The work function and maximum atomic spin moment of 6 films with (101) faces that contain platinum were computed in VASP 6.6.1 at the PBE level and are listed here.

```
crystal         crystal structure                     film  work function (eV)  max. spin moment of an atom (μB)
FeNi2Pt(101)                    –   8 Å, Pt at the surface                5.24                              2.85
Co2Pt3Rh(101)              P4/mmm                   10.6 Å                4.90                              2.04
CoPt(101)                  P4/mmm                    8.7 Å                5.17                              1.95
Ni2Pd3Pt5(101)                  –  11 Å, Ni at the surface                5.31                              0.94
NiPt(101)                  P4/mmm                    8.7 Å                5.30                              0.82
Pd3Pt5Rh2(101)                  –  11 Å, Rh at the surface                5.43                              0.75
```

Of all entries, FeNi2Pt(101) reaches the largest maximum atomic spin moment (2.85 μB) and Pd3Pt5Rh2(101) the smallest (0.75 μB). In most pairs, the crystal with the larger work function has the smaller maximum atomic spin moment. FeNi2Pt(101) and Co2Pt3Rh(101) run against this tendency: FeNi2Pt(101) has the larger work function (5.24 eV against 4.90 eV), yet its maximum atomic spin moment is larger, 2.85 μB against 2.04 μB.